**Calculated electron affinity, minimum direct gap and ionisation energy of films with (010) faces**

I calculated the electron affinity, minimum direct gap and ionisation energy of 10 films with (010) faces with LAK, running VASP 6.6.1, and set out the values in the table below. Before these calculations, I relaxed the structures with a different method, r2SCAN.

| crystal | crystal structure | film | electron affinity (eV) | minimum direct gap (eV) | ionisation energy (eV) |
|---|---|---|---|---|---|
| SnSiO4(010) | Cmmm | 6.4 Å | 5.4 | 2.505 | 7.86 |
| AlAgO2(010) | Pna2_1 | 6.9 Å | 4.7 | 1.592 | 6.08 |
| SiO2(010) | Cc | 13.1 Å | 4.4 | 2.273 | 6.66 |
| HgP4(010) | P2_1/c | 15.6 Å | 4.3 | 0.924 | 5.23 |
| NaNO2(010) | Imm2 | 10.8 Å | 4.3 | 2.461 | 6.68 |
| Al2Ga3InSb6(010) | Cm | 19.7 Å | 3.9 | 0.875 | 4.76 |
| MgCd2Te2Se(010) | Cm | 6.7 Å | 3.5 | 2.316 | 5.80 |
| Si2Ge3Sn(010) | Imm2 | 12.1 Å, H-capped | 3.2 | 1.091 | 4.30 |
| Sr3P4(010) | Fdd2 | 12.9 Å | 2.2 | 1.278 | 3.44 |
| RbO(010) | Immm | 11.9 Å | 1.2 | 1.542 | 2.77 |

By and large, ionisation energy and electron affinity move in the same direction in this table. A counterexample: NaNO2(010) (ionisation energy 6.68 eV, electron affinity 4.3 eV) and AlAgO2(010) (ionisation energy 6.08 eV, electron affinity 4.7 eV). The ionisation energy of NaNO2(010) is higher, yet its electron affinity is smaller. The largest electron affinity in the table belongs to SnSiO4(010) and the smallest to RbO(010).